## Results table: band gaps of crystals of space group R32

For 8 crystals of space group R32, the band gaps were calculated in VASP at the r2SCAN+rVV10 level and are listed below. Structures used here had been relaxed beforehand with r2SCAN. Unlike the other columns, the mean atomic mass is taken from the formula rather than calculated.

<table>
<tr><th>crystal</th><th>band gap (eV)</th><th>mean atomic mass (u)</th></tr>
<tr><td>Ba3Al3SiGe2</td><td>0.000</td><td>74</td></tr>
<tr><td>Ni3S2</td><td>0.000</td><td>48</td></tr>
<tr><td>ScGaO3</td><td>4.516</td><td>33</td></tr>
<tr><td>CuSnO3</td><td>0.000</td><td>46</td></tr>
<tr><td>AlAg3O3</td><td>0.000</td><td>57</td></tr>
<tr><td>MgSnO3</td><td>2.995</td><td>38</td></tr>
<tr><td>ScAlO3</td><td>4.939</td><td>24</td></tr>
<tr><td>ScInO3</td><td>3.458</td><td>42</td></tr>
</table>

As a general tendency, a larger band gap goes with a lower mean atomic mass in this table. Compare ScInO3 with MgSnO3. The band gap of ScInO3 is larger (3.458 eV against 2.995 eV), yet its mean atomic mass (42 u) is higher than that of MgSnO3 (38 u). Along the series ScAlO3 4.939 eV, ScGaO3 4.516 eV, ScInO3 3.458 eV, one element moves down its group and the band gap falls at each step.